# Shear modulus and maximum zone-centre phonon frequency without LO shift of crystals of space group Pm: calculated values

Calculations were carried out with LAMMPS at the EAM level for 13 crystals of space group Pm. The shear modulus and maximum zone-centre phonon frequency without LO shift obtained are listed below.

```
crystal      shear modulus (GPa)  max. phonon at Γ, no LO shift (cm⁻¹)
Cu4AgPt                       30                                 253.8
AlCu2Ag                       32                                 304.9
Ag5Pt3                        41                                 190.2
Fe2Ni3Pd3                     42                                 269.7
Fe7Co4Ni3                     45                                 296.9
Co5Cu2Ag                      48                                 281.6
Fe2Ni5Pd4Pt                   48                                 258.2
Fe3Pd5                        54                                 244.9
Co3Ni3Pd2                     56                                 287.9
Co3Ni3Pt2                     59                                 297.8
Fe3Ni5                        60                                 309.5
Fe3Pt5                        62                                 254.8
TaW2Mo3                      123                                 266.1
```

The extremes of the maximum zone-centre phonon frequency without LO shift are given by Fe3Ni5 with 309.5 cm⁻¹ at the upper end and by Ag5Pt3 with 190.2 cm⁻¹ at the lower end. No systematic dependence of the shear modulus on the maximum zone-centre phonon frequency without LO shift can be discerned from these data. A pair with closely matching maximum zone-centre phonon frequencies without LO shift is formed by Fe2Ni3Pd3 (269.7 cm⁻¹) and TaW2Mo3 (266.1 cm⁻¹). Their shear moduli are nevertheless clearly apart, at 42 GPa and 123 GPa. Descending one group in the series Fe3Ni5 309.5 cm⁻¹, Fe3Pd5 244.9 cm⁻¹, Fe3Pt5 254.8 cm⁻¹, with all other elements unchanged, the maximum zone-centre phonon frequency without LO shift is not altered in a consistent direction.